**Results for crystals of space group P-42_1m that contain oxygen: volume per atom and elastic constant C11**

Using SevenNet 0.13.0 with SevenNet-l3i5, we calculated the volume per atom and elastic constant C11 of 9 crystals of space group P-42_1m that contain oxygen. The table summarizes the values. Unlike the other columns, the mean atomic mass comes from the formula alone, not from the calculations.

\begin{tabular}{lrrr}
\hline
crystal & volume per atom (Å³) & mean atomic mass (u) & C11 (GPa) \\
\hline
TiVO4 & 10.50 & 27 & 262.4 \\
TiNbO4 & 11.54 & 34 & 247.5 \\
SnSiO4 & 10.18 & 35 & 271.3 \\
AlGaTeO6 & 10.36 & 36 & 248.9 \\
ZrGeO4 & 11.51 & 38 & 241.9 \\
Sr2CdSi2O7 & 15.37 & 38 & 121.4 \\
GeSnO4 & 11.15 & 43 & 231.0 \\
HfVO4 & 11.49 & 49 & 266.2 \\
HfSnO4 & 12.69 & 60 & 238.5 \\
\hline
\end{tabular}

Of the crystals in the table, SnSiO4 has the highest elastic constant C11, at 271.3 GPa, and Sr2CdSi2O7 has the lowest, at 121.4 GPa. In most cases, a higher elastic constant C11 goes together with a smaller volume per atom. One exception: TiNbO4 has a higher elastic constant C11 than GeSnO4 (247.5 GPa against 231.0 GPa), while the volume per atom of TiNbO4 is larger (11.54 Å³ against 11.15 Å³).